# Crystals of four elements: density and volume per atom

Unnamed-code calculations with LDA supplied the density and volume per atom of the 6 crystals of four elements tabulated below. The mean atomic mass is not a calculated result. It follows from the chemical formula.

<table>
<tr><th>crystal</th><th>density (g/cm³)</th><th>mean atomic mass (u)</th><th>volume per atom (Å³)</th></tr>
<tr><td>NiPt2RuSi2 (R-3m)</td><td>11.7</td><td>101.0</td><td>14.3</td></tr>
<tr><td>NiPtSiGe (P2_1)</td><td>10.7</td><td>88.6</td><td>13.8</td></tr>
<tr><td>NbRe3Se2S6 (P3m1)</td><td>8.0</td><td>83.5</td><td>17.3</td></tr>
<tr><td>NiPdSiGe (Pm)</td><td>8.2</td><td>66.5</td><td>13.5</td></tr>
<tr><td>LuTa2InO8 (P2)</td><td>9.1</td><td>65.0</td><td>11.9</td></tr>
<tr><td>WSiGe2O8 (C2/m)</td><td>7.2</td><td>40.4</td><td>9.3</td></tr>
</table>

Of the crystals listed, NbRe3Se2S6 has the largest volume per atom, 17.3 Å³, and WSiGe2O8 the smallest, 9.3 Å³. Crystals with a larger volume per atom tend to have a higher mean atomic mass as well. NbRe3Se2S6 runs against this tendency: its volume per atom of 17.3 Å³ is larger than that of NiPt2RuSi2 (14.3 Å³), yet its mean atomic mass, 83.5 u, is lower than the 101.0 u of NiPt2RuSi2. A mean volume per atom of 12.2 Å³ holds for the 3 crystals that contain germanium. For the remaining crystals it is 14.5 Å³.